Calculated elastic constant C12 and Debye temperature for crystals that contain cadmium

We calculated the elastic constant C12 and Debye temperature of 9 crystals that contain cadmium with PET-MAD-S 1.6+D3(BJ). The calculations were run in UPET, and the results are collected in the table below.

| crystal | C12 (GPa) | elastic Debye temperature (K) |
|---|---|---|
| CdTe (zinc blende) | 36 | 140.27 |
| Cd2SeS (P-4m2) | 37 | 186.08 |
| CdGeAs2 (I-42d) | 52 | 262.02 |
| GaCd2AgS4 (I-42m) | 58 | 223.06 |
| Zn2Cd3Se2S3 (R3m) | 44 | 228.50 |
| V2CdO6 (Fm-3m) | 125 | 660.70 |
| CdSe (zinc blende) | 45 | 177.45 |
| AlCd2AgTe4 (I-42m) | 39 | 164.30 |
| Cd2TeSe (R3m) | 33 | 166.40 |

The elastic constant C12 ranges from 33 GPa for Cd2TeSe to 125 GPa for V2CdO6. The elastic constant C12 and the Debye temperature tend to go together here. Where the elastic constant C12 is higher, the Debye temperature is mostly higher as well. CdTe and Cd2TeSe show an exception. The elastic constant C12 is higher for CdTe (36 GPa, against 33 GPa for Cd2TeSe), yet the Debye temperature of CdTe is lower: 140.27 K against 166.40 K. Averaged over the 3 crystals that contain tellurium, the elastic constant C12 is 36 GPa, compared with 60 GPa for the rest.